The table below lists the volume per atom and net spin moment per atom of 14 crystals that contain rhenium, calculated with rev-vdW-DF2 in VASP 6.6.1.

| crystal | volume per atom (Å³) | net moment per atom (μB) |
|---|---|---|
| NbReS4 (P-6m2) | 18.36 | 0.00 |
| Re4Te2Se3S3 (P3m1) | 20.35 | 0.03 |
| ReWTe2Se2 (P3m1) | 22.65 | 0.04 |
| Re3WTe6Se2 (P3m1) | 24.33 | 0.05 |
| ReWTeSe3 (P3m1) | 21.89 | 0.05 |
| Re2W2Te7Se (P3m1) | 24.80 | 0.09 |
| ReWTe4 (P-3m1) | 25.57 | 0.11 |
| ReGeSe2S2 (P3m1) | 20.28 | 0.12 |
| ReSnS4 (P3m1) | 20.54 | 0.14 |
| PdReSe2S2 (P3m1) | 19.79 | 0.15 |
| PtReSe4 (P3m1) | 21.59 | 0.15 |
| ReSnSe4 (P-3m1) | 23.22 | 0.15 |
| HfReTe4 (P3m1) | 27.79 | 0.16 |
| FeReSe2S2 (P3m1) | 17.94 | 0.23 |

For this set of crystals, the net spin moment per atom neither rises nor falls consistently with the volume per atom. HfReTe4 has the largest volume per atom in the table, at 27.79 Å³, whereas the smallest volume per atom belongs to FeReSe2S2, at 17.94 Å³.